In this exercise we look at 10 crystals that contain cobalt. Their formation energy, density of states near the Fermi level, volume per atom and density were calculated with PBE, using VASP 6.6.1, and are listed in the table.

```
crystal    structure  formation energy (eV/atom)  DOS within 0.2 eV of the Fermi level (states/eV per atom)  volume per atom (Å³)  density (g/cm³)
Al3CoNiIr       P3m1                     -0.7092                                                        0.6                  12.7              8.5
AlCo           P2_13                     -0.4359                                                        0.8                  12.1              5.9
AlCoRuGe        P4mm                     -0.3943                                                        0.4                  12.9              8.4
FeCoB2          Amm2                     -0.3692                                                        0.6                   7.9              7.2
NdCoAuSi3      P-6m2                     -0.3472                                                        1.1                  16.6              8.1
HfCo3C2       P6/mmm                     -0.1211                                                        0.7                   9.8             10.7
CoNiPt          I4mm                     -0.0480                                                        1.2                  12.7             13.7
AlCoMo          P31m                     -0.0329                                                        0.9                  13.7              7.4
CoNi2Cu          R3m                      0.0360                                                        1.1                  11.1              8.9
CoRu4           R-3m                      0.1548                                                        1.3                  13.3             11.5
```

At the top of the range of formation energy is CoRu4 with 0.1548 eV/atom. At the bottom is Al3CoNiIr with -0.7092 eV/atom. In most cases, a crystal with a higher formation energy also has a higher density of states near the Fermi level. Against this tendency, FeCoB2 has a higher formation energy than AlCo (-0.3692 eV/atom against -0.4359 eV/atom) and still a lower density of states near the Fermi level (0.6 states/eV per atom against 0.8 states/eV per atom). Grouping the crystals helps here: the 4 that contain aluminium have a mean formation energy of -0.3931 eV/atom, the rest a mean of -0.1158 eV/atom.